# Effective electron mass and minimum direct gap in crystals of space group P2/m

For 8 crystals of space group P2/m, the effective electron mass and minimum direct gap given below were calculated with PBE using CP2K. The calculations use structures relaxed earlier with PBEsol. The mean atomic mass follows directly from the composition and is not a result of the calculations.

| crystal | electron mass (mₑ) | mean atomic mass (u) | minimum direct gap (eV) |
|---|---|---|---|
| HfSi3O8 | 0.777 | 33 | 1.8 |
| YScIn2N4 | 0.269 | 52 | 2.2 |
| NaLi2F3 | 0.715 | 16 | 7.6 |
| Li4ScNbN4 | 0.590 | 22 | 1.0 |
| Y6ScGaN8 | 0.188 | 48 | 0.3 |
| HfSn3O8 | 0.242 | 55 | 1.5 |
| Y6ScInN8 | 0.223 | 50 | 0.5 |
| Mg4GaCuO6 | 0.636 | 27 | 0.8 |

Effective electron mass and minimum direct gap tend to rise together, a larger effective electron mass mostly going with a larger minimum direct gap. Mg4GaCuO6 departs from this: its effective electron mass is larger than that of YScIn2N4 (0.636 mₑ against 0.269 mₑ), yet its minimum direct gap is smaller (0.8 eV against 2.2 eV). Y6ScGaN8 has the smallest minimum direct gap (0.3 eV), and NaLi2F3 the largest (7.6 eV). Whether each of these crystals can be made is not shown by such calculations. Some of them exist only on paper.